The table below lists the elastic constant C44, heat capacity at 300 K and volume per atom of 8 crystals of space group P4/mmm, as calculated with PET-OMAD-S in UPET 0.3.1.

| crystal | C44 (GPa) | isobaric heat capacity at 300 K (J/(K·mol of atoms)) | volume per atom (Å³) |
|---|---|---|---|
| GaAlN2 | 236 | 18.69 | 8.9 |
| TiNbC2 | 125 | 18.20 | 10.5 |
| HfTa3C4 | 116 | 18.60 | 11.2 |
| AlCuIr2 | 141 | 23.41 | 13.0 |
| TaW2Mo | 89 | 23.84 | 16.0 |
| Al3Ag | 30 | 24.13 | 16.1 |
| KCu4S3 | 15 | 24.65 | 16.8 |
| K2IBr | 4 | 26.12 | 39.3 |

At 236 GPa, the elastic constant C44 of GaAlN2 is the highest in this set. That of K2IBr, at 4 GPa, is the lowest. A tendency is apparent: where the elastic constant C44 is higher, the volume per atom is usually smaller.

This does not hold for AlCuIr2 and TiNbC2. The elastic constant C44 is 141 GPa for AlCuIr2 and 125 GPa for TiNbC2, whereas the volume per atom is 13.0 Å³ for AlCuIr2 and 10.5 Å³ for TiNbC2, so that the volume per atom of AlCuIr2 is larger. A mean elastic constant C44 of 136 GPa is obtained for the 3 crystals that contain aluminium, against 70 GPa for all others.